# Computed band gap, Debye temperature and elastic constant C11 in crystals that contain magnesium

For 18 crystals that contain magnesium, the band gap, Debye temperature and elastic constant C11 were calculated with r2SCAN in the unnamed plane-wave code, and the results are collected in the table.

| crystal | structure | band gap (eV) | elastic Debye temperature (K) | C11 (GPa) |
|---|---|---|---|---|
| CaMgTi2P4 | P4/mmm | 0.0 | 524.85 | 201.6 |
| Mg2Ni3B | R-3m | 0.0 | 561.58 | 285.1 |
| Li2MgBi | P4/mmm | 0.0 | 288.84 | 87.6 |
| ThMg2 | cubic Laves | 0.0 | 207.01 | 86.3 |
| SrMgSi | P-6m2 | 0.0 | 330.83 | 96.3 |
| MgZnHgTe3 | P3m1 | 0.8 | 174.23 | 66.8 |
| KMgBi | P4/nmm | 1.0 | 183.36 | 53.2 |
| MgCd3Se2S2 | P3m1 | 1.4 | 213.85 | 77.8 |
| Mg3As2 | P-3m1 | 1.4 | 330.29 | 109.1 |
| MgZnCdTe3 | P3m1 | 1.6 | 188.57 | 65.9 |
| MgCdTe2 | P-4m2 | 2.0 | 175.41 | 61.3 |
| MgSiN2 | P3m1 | 2.2 | 812.81 | 318.3 |
| Mg3Te2Se | P3m1 | 2.5 | 214.14 | 64.0 |
| MgCdS2 | P-4m2 | 2.6 | 271.04 | 92.5 |
| Mg2SiSnN4 | I-4 | 2.6 | 637.89 | 237.8 |
| MgTe | zinc blende | 3.1 | 197.70 | 48.4 |
| Mg2SiSnO6 | R3 | 4.4 | 707.68 | 373.9 |
| MgSc2HfO6 | R3 | 5.1 | 574.24 | 315.2 |

Of the crystals in the table, Mg2SiSnO6 has the highest elastic constant C11 at 373.9 GPa, and MgTe has the lowest, at 48.4 GPa. As a rule, the crystals with the higher Debye temperature are also those whose elastic constant C11 is higher. MgTe and MgZnHgTe3 go against this tendency. The Debye temperature of MgTe is higher (197.70 K against 174.23 K), while its elastic constant C11 is lower: 48.4 GPa against 66.8 GPa. The 4 crystals that contain silicon have a mean elastic constant C11 of 256.6 GPa, compared with 115.3 GPa for the others.